# Computed minimum direct gap, mean nearest-neighbour distance and surface energy for films with (11-20) faces

Using the unnamed code, I obtained the minimum direct gap, mean nearest-neighbour distance and surface energy of 6 films with (11-20) faces at the r2SCAN+rVV10 level. These calculated values are listed in the table.

| crystal | crystal structure | film | minimum direct gap (eV) | mean nearest-neighbour distance (Å) | surface energy (J/m²) |
|---|---|---|---|---|---|
| MgCN2(11-20) | P6_3/mmc | 6.5 Å | 3.9 | 1.4381 | 0.9 |
| InCuO2(11-20) | P6_3/mmc | 6.7 Å | 0.5 | 1.8893 | 1.2 |
| LaY3O6(11-20) | P3m1 | 3.7 Å | 3.4 | 2.1412 | 1.4 |
| MgCdS2(11-20) | P3m1 | 12.2 Å | 2.8 | 2.4337 | 0.6 |
| CdPbSeS(11-20) | R3m | 6.3 Å | 2.1 | 2.6061 | 0.4 |
| Pb5Te3Se2(11-20) | R-3m | 8.9 Å | 1.3 | 2.9567 | 0.4 |

The mean nearest-neighbour distance and the surface energy broadly run against each other in this table. A larger mean nearest-neighbour distance usually comes with a lower surface energy. This does not hold for LaY3O6(11-20) and MgCN2(11-20). Although LaY3O6(11-20) has the larger mean nearest-neighbour distance (2.1412 Å against 1.4381 Å), its surface energy (1.4 J/m²) is higher than that of MgCN2(11-20) (0.9 J/m²).